**Table of sulfur interstitials with their defect formation energy, maximum shift of a host atom and density of states near the Fermi level**

Here we compare 10 sulfur interstitials by their defect formation energy, maximum shift of a host atom and density of states near the Fermi level. All values come from calculations with PBE+D3(BJ) in VASP 6.6.1.

| crystal | crystal structure | defect | defect formation energy (eV) | max. shift of a host atom (Å) | DOS within 0.4 eV of the Fermi level (states/eV per atom) |
|---|---|---|---|---|---|
| NbSnSe2S2 | P3m1 | S interstitial, cell of 25 atoms | 0.9 | 2.4 | 0.27 |
| PtSeS | P3m1 | S interstitial, cell of 28 atoms | 2.6 | 1.6 | 0.28 |
| TiMo3S8 | P-6m2 | S interstitial, cell of 37 atoms | 1.7 | 1.6 | 0.17 |
| NbMo3S8 | P-6m2 | S interstitial, cell of 37 atoms | 1.8 | 1.6 | 0.19 |
| NbSnS4 | P3m1 | S interstitial, cell of 25 atoms | 0.9 | 1.1 | 0.27 |
| TiMoS4 | P-6m2 | S interstitial, cell of 25 atoms | 1.6 | 1.0 | 0.24 |
| PtSnSe3S | P3m1 | S interstitial, cell of 25 atoms | 1.5 | 0.5 | 0.17 |
| Sn2TeSeS2 | P3m1 | S interstitial, cell of 25 atoms | 0.2 | 0.5 | 0.30 |
| TiS2 | CdI2 type | S interstitial, cell of 28 atoms | 2.2 | 0.4 | 0.31 |
| ReMo3Te4S4 | Pm | S interstitial, cell of 25 atoms | 2.2 | 0.3 | 0.22 |

The 4 crystals that contain molybdenum have a mean density of states near the Fermi level of 0.21 states/eV per atom, the others a mean of 0.27 states/eV per atom. The density of states near the Fermi level does not follow the maximum shift of a host atom in any clear way here.

The calculations treat the defects as neutral and take the pure elements as the source and sink of exchanged atoms.